For 10 crystals of the NiAs type we calculated the lattice parameter a and density with rev-vdW-DF2, using VASP 6.6.1, and collected the results in the table below. Keep in mind that the mean atomic mass is fixed by the formula alone and is not a calculated result.

| crystal | a (Å) | mean atomic mass (u) | density (g/cm³) |
|---|---|---|---|
| BeSe | 3.51 | 44.0 | 4.93 |
| InN | 3.28 | 64.4 | 8.09 |
| GeTe | 4.16 | 100.1 | 6.05 |
| GeC | 3.07 | 42.3 | 6.55 |
| BeS | 3.29 | 20.5 | 2.76 |
| CdS | 3.85 | 72.2 | 5.80 |
| MoP | 3.22 | 63.5 | 7.30 |
| BN | 2.50 | 12.4 | 3.80 |
| CuSn | 3.35 | 91.1 | 7.83 |
| ScSe | 3.77 | 62.0 | 5.04 |

- Across the table, a larger lattice parameter a tends to go with a higher mean atomic mass.
- BeSe and InN are an example where the tendency fails: the lattice parameter a of BeSe is larger (3.51 Å against 3.28 Å), and still its mean atomic mass, 44.0 u, is lower than the 64.4 u found for InN.
- The same happens for BeS and MoP. Although BeS has a larger lattice parameter a (3.29 Å, against 3.22 Å for MoP), its mean atomic mass is lower, at 20.5 u compared with 63.5 u.
- With lattice parameters a of 3.29 Å and 3.35 Å, BeS and CuSn are nearly alike in this respect. Their mean atomic masses, however, are 20.5 u and 91.1 u.